Computed maximum atomic spin moment, density of states near the Fermi level and degree of spin polarisation near the Fermi level of crystals that contain platinum

Tabulated are calculated maximum atomic spin moment, density of states near the Fermi level and degree of spin polarisation near the Fermi level (BLYP, VASP 6.6.1) for 8 crystals that contain platinum. Before these calculations, each structure was relaxed with PBEsol. The mean atomic mass is not a calculated result but follows from the formula.

```
crystal            max. spin moment of an atom (μB)  DOS within 0.2 eV of the Fermi level (states/eV per atom)  mean atomic mass (u)  degree of spin polarisation (%)
FeCoPtRh (Pmmm)                                2.80                                                      1.171                   103                             1.92
MnFeCo5Pt (Pmmm)                               2.52                                                      1.475                    75                             7.24
MnFeNi5Pt (Pmm2)                               3.32                                                      0.803                    75                            26.12
FeCoNiPt (Pmmm)                                2.81                                                      0.680                    92                            34.63
MnFeCoPt (Pmmm)                                2.00                                                      1.510                    91                            42.00
Fe4CoPt5 (P4/mmm)                              2.80                                                      0.741                   126                            43.66
Mn2PdPt (Pmmm)                                 3.76                                                      0.585                   103                            45.16
Co2CuPt (Cm)                                   1.71                                                      1.129                    94                            68.21
```

Extremes of maximum atomic spin moment: Mn2PdPt at 3.76 μB and Co2CuPt at 1.71 μB. A higher density of states near the Fermi level tends to go with a smaller maximum atomic spin moment. One departure: MnFeCo5Pt exceeds Co2CuPt in density of states near the Fermi level (1.475 states/eV per atom against 1.129 states/eV per atom), while its maximum atomic spin moment of 2.52 μB is larger than the 1.71 μB of Co2CuPt.